## Calculated defect formation energy, maximum shift of a host atom and outward shift of the neighbours of point defects in crystals that contain silicon

The following 7 point defects in crystals that contain silicon are shown with defect formation energy, maximum shift of a host atom and outward shift of the neighbours. The calculations used MACE-MPA-0 and were run in MACE 0.3.16.

| crystal | crystal structure | defect | defect formation energy (eV) | max. shift of a host atom (Å) | mean outward shift of neighbours (Å) |
|---|---|---|---|---|---|
| WSiGe | Cmmm | W vacancy (next to 4 Ge and 6 Si), cell of 35 atoms | 2.335 | 0.11 | 0.0 |
| SiGe | Cm | Ge vacancy (site 3 of 4), cell of 31 atoms | 2.098 | 2.18 | -0.6 |
| Si3Sn2 | R3m | Si vacancy (site 6 of 6), cell of 29 atoms | 0.981 | 0.52 | -0.4 |
| Si2GeSn | P3m1 | Sn-on-Ge antisite, cell of 36 atoms | 0.133 | 0.14 | 0.1 |
| SiGe2Sn | P3m1 | Sn-on-Ge antisite (site 1 of 6), cell of 36 atoms | 0.090 | 0.13 | 0.1 |
| Si2Ge | C2/m | Ge-on-Si antisite (site 4 of 4), cell of 24 atoms | 0.058 | 0.04 | 0.0 |
| TaSiC2 | R3m | Ta-on-Si antisite, cell of 28 atoms | -0.124 | 0.19 | 0.2 |

Most pairs of crystals follow one pattern. The one with the larger outward shift of the neighbours has the lower defect formation energy. Compare the Sn-on-Ge antisite in Si2GeSn and the Ge-on-Si antisite in Si2Ge. The outward shift of the neighbours is larger for the Sn-on-Ge antisite in Si2GeSn (0.1 Å) than for the Ge-on-Si antisite in Si2Ge (0.0 Å). The defect formation energy is higher for the Sn-on-Ge antisite in Si2GeSn (0.133 eV) than for the Ge-on-Si antisite in Si2Ge (0.058 eV).

Defect energies are for neutral defects. Atoms are taken from or given to the pure elements.